### Young's modulus and maximum zone-centre phonon frequency without LO shift of crystals that contain cobalt

We report here the Young's modulus and maximum zone-centre phonon frequency without LO shift of 10 crystals that contain cobalt, each calculated with EAM in LAMMPS.

\begin{tabular}{lrrr}
\hline
crystal & structure & Young's modulus (GPa) & max. phonon at Γ, no LO shift (cm⁻¹) \\
\hline
Co2PdPt & Cmmm & 181 & 269.89 \\
Fe3CoNi8 & P2/m & 179 & 311.11 \\
AlFeCo3Pd3 & P-4m2 & 136 & 300.69 \\
Co4Pd & Immm & 149 & 284.42 \\
CoCuAg2 & Pmm2 & 93 & 212.83 \\
FeCoNiPd & Pmm2 & 136 & 290.95 \\
CoNiPdPt & Pm & 164 & 259.04 \\
CoCu4 & C2/m & 141 & 276.09 \\
Fe4CoNi4Pt & Pm & 143 & 297.98 \\
Ta2Co9W & R3m & 134 & 294.66 \\
\hline
\end{tabular}

Among the crystals listed, the highest Young's modulus is found for Co2PdPt, at 181 GPa, while CoCuAg2 has the lowest, at 93 GPa. Comparing the Young's modulus with the maximum zone-centre phonon frequency without LO shift across the table reveals no clear trend.